# Calculated surface energy, ionisation energy, band gap and electron affinity of films that contain selenium

The following table contains surface energy, ionisation energy, band gap and electron affinity for 13 films that contain selenium. The values were calculated with Quantum ESPRESSO at the PBE level.

```
crystal,crystal structure,film,surface energy (J/m²),ionisation energy (eV),band gap (eV),electron affinity (eV)
ZnHg4Se5(11-20),R3m,4.4 Å,0.092,5.488,1.264,4.22
ZnHg2SeS2(11-20),P3m1,8.3 Å,0.114,5.705,1.007,4.70
Na3PSe4(100),P-42_1c,14.7 Å,0.215,5.382,1.366,4.02
SnPb4Se5(11-20),R-3m,8.7 Å,0.237,4.598,0.950,3.65
MgCd4Se5(11-20),R3m,4.4 Å,0.242,5.857,2.045,3.81
In2Se3(100),Imm2,4.2 Å,0.247,5.816,1.757,4.06
Mg2Cd3Te4Se(010),Cm,6.9 Å,0.283,5.523,1.830,3.69
ZnSe(11-20),wurtzite,6.1 Å,0.292,5.931,2.227,3.70
Pb5Te4Se(100),C2/m,13.2 Å,0.297,4.804,0.899,3.90
Na2Se(110),antifluorite,19.4 Å,0.333,4.601,1.899,2.70
Zn4SeS3(010),Cm,7.8 Å,0.366,5.991,2.263,3.73
Sc2Se3(010),Pnma,5.7 Å,0.535,5.899,1.335,4.56
Sc2SeC(11-20),R3m,9.5 Å,0.625,3.781,0.783,3.00
```

Where the band gap is larger, the ionisation energy is, as a rule, higher too. An exception is formed by Na2Se(110) and ZnHg2SeS2(11-20): the band gap of Na2Se(110) (1.899 eV) is larger than that of ZnHg2SeS2(11-20) (1.007 eV), yet its ionisation energy (4.601 eV) is lower than that of ZnHg2SeS2(11-20) (5.705 eV). Among the crystals listed, Zn4SeS3(010) has the largest band gap, at 2.263 eV, and Sc2SeC(11-20) the smallest, at 0.783 eV.